### Results for single layers: in-plane Young's modulus and mean nearest-neighbour distance

Below are 13 single layers, each with its in-plane Young's modulus and mean nearest-neighbour distance as calculated with PET-MAD-S 1.6 in UPET.

| crystal | in-plane Young's modulus (N/m) | mean nearest-neighbour distance (Å) |
|---|---|---|
| PbBi2Te4 | 52.8 | 3.14 |
| GeBi2Te4 | 68.8 | 3.02 |
| Pb2SeS | 31.5 | 2.72 |
| In2TeSe | 45.6 | 2.72 |
| InSe | 50.5 | 2.65 |
| GaInTe2 | 48.9 | 2.65 |
| WTeSe | 80.9 | 2.60 |
| TiSe2 | 64.1 | 2.55 |
| WSe2 | 108.5 | 2.54 |
| NbSn3S8 | 60.6 | 2.53 |
| GeSnS4 | 71.1 | 2.46 |
| WSeS | 126.5 | 2.45 |
| SiC | 158.3 | 1.79 |

A higher in-plane Young's modulus tends to go with a smaller mean nearest-neighbour distance in this table. GeBi2Te4 departs from this tendency: its in-plane Young's modulus is higher than that of InSe (68.8 N/m against 50.5 N/m), yet its mean nearest-neighbour distance is larger (3.02 Å against 2.65 Å). A further exception is WTeSe. Compared with NbSn3S8, it shows a higher in-plane Young's modulus (80.9 N/m versus 60.6 N/m) but a mean nearest-neighbour distance that is larger (2.60 Å versus 2.53 Å). The largest mean nearest-neighbour distance belongs to PbBi2Te4 (3.14 Å), the smallest to SiC (1.79 Å).